# The bulk modulus, minimum optical phonon frequency and elastic constant C33 of crystals of space group R3m that contain iodine from calculation

For 10 crystals of space group R3m that contain iodine, the bulk modulus, minimum optical phonon frequency and elastic constant C33 were computed with VASP using PBEsol. The values are collected in the table below.

| crystal | bulk modulus (GPa) | min. optical phonon at Γ (cm⁻¹) | C33 (GPa) |
|---|---|---|---|
| AgAuI2 | 40 | 15.92 | 52.80 |
| LiAuI2 | 25 | 17.82 | 28.53 |
| CuAuI2 | 46 | 20.09 | 73.28 |
| Cd2AsI | 26 | 28.88 | 30.47 |
| Zn2AsI | 30 | 37.87 | 31.78 |
| Mg2AsI | 24 | 39.82 | 28.05 |
| Zn2PI | 32 | 44.89 | 32.36 |
| AgBiPI | 54 | 56.88 | 63.80 |
| BaSrIN | 43 | 57.29 | 80.80 |
| RbIO3 | 28 | 81.13 | 41.91 |

Broadly speaking, bulk modulus and elastic constant C33 move together: the crystals whose bulk modulus is higher mostly show a higher elastic constant C33. The tendency is not without exceptions. Thus AgBiPI has a higher bulk modulus than BaSrIN (54 GPa against 43 GPa), yet its elastic constant C33 is lower: 63.80 GPa compared with 80.80 GPa. Within this set, AgBiPI shows the highest bulk modulus and Mg2AsI the lowest.